Crystals that contain molybdenum: maximum zone-centre phonon frequency without LO shift and minimum optical phonon frequency

Calculated values of the maximum zone-centre phonon frequency without LO shift and minimum optical phonon frequency follow for 10 crystals that contain molybdenum. The method is PET-OMat-S, and the program is UPET.

| crystal | max. phonon at Γ, no LO shift (cm⁻¹) | min. optical phonon at Γ (cm⁻¹) |
|---|---|---|
| NiRuWMo (Pmm2) | 221.9 | 61 |
| W6Mo (C2/m) | 231.2 | 98 |
| TiMoS4 (P-4m2) | 383.3 | -93 |
| ZrTaMo2Si4 (Pmm2) | 389.4 | -52 |
| CoMoSi2 (P4/mmm) | 404.2 | 91 |
| VMoSi4 (Cmmm) | 408.6 | 190 |
| VW2MoSi8 (P4/mmm) | 421.4 | 85 |
| Hf3MoN2 (Amm2) | 594.9 | -40 |
| Nb5MoN6 (P-6m2) | 642.5 | 88 |
| Hf2VMoN4 (P4mm) | 642.9 | -107 |

For these crystals, the minimum optical phonon frequency gives no clear indication of the maximum zone-centre phonon frequency without LO shift. In the table, VMoSi4 has the highest minimum optical phonon frequency, at 190 cm⁻¹, and Hf2VMoN4 has the lowest minimum optical phonon frequency, at -107 cm⁻¹. Negative values in the phonon table are to be read as imaginary frequencies. They indicate that this form of the structure is not stable. The calculations leave open whether each of these crystals can be made. Some have so far only been described on paper.